Values of work function and density of states near the Fermi level for 15 films that contain silicon are given below. They were calculated with GPAW at the PBE level. The crystal structures were relaxed beforehand with PBEsol.

| crystal | crystal structure | film | work function (eV) | DOS within 0.2 eV of the Fermi level (states/eV per atom) |
|---|---|---|---|---|
| TiTaSi2(11-20) | R-3m | 7.1 Å | 4.51 | 0.74 |
| NiSi(001) | – | 11 Å, Ni at the surface | 4.40 | 0.37 |
| Ti2Si3Ge(100) | C2 | 8.4 Å | 4.20 | 0.46 |
| TiSi2(010) | Fddd | 12.3 Å | 4.58 | 0.50 |
| Pd2SiGe(100) | P2_1 | 9.8 Å | 4.54 | 0.34 |
| Si2C(001) | Fd-3m | 10.1 Å | 3.99 | 0.36 |
| TiTaCo2Si2(100) | Pmn2_1 | 5.5 Å | 4.52 | 0.90 |
| NiPtSiGe(100) | Pmn2_1 | 8.7 Å | 4.78 | 0.46 |
| HfTaSi2(11-20) | R-3m | 7.3 Å | 4.44 | 0.53 |
| NiSi2(111) | fluorite | 12.4 Å | 4.55 | 0.30 |
| HfTiSi2(11-20) | R-3m | 7.6 Å | 4.30 | 0.81 |
| PtSi(100) | Pnma | 14.0 Å | 4.98 | 0.30 |
| TiNbSi4(010) | Amm2 | 5.3 Å | 4.53 | 0.66 |
| NbSi2(001) | I4/mmm | 16.4 Å | 4.19 | 0.32 |
| TiPtSi2(100) | Pmn2_1 | 4.0 Å | 4.62 | 0.60 |

For PtSi(100) the work function is 4.98 eV, the largest value here. For Si2C(001) it is 3.99 eV, the smallest value. The work function does not follow the density of states near the Fermi level in any clear way in these data. The mean work function is 4.79 eV for crystals that contain platinum, of which there are 3. For the rest it is 4.40 eV.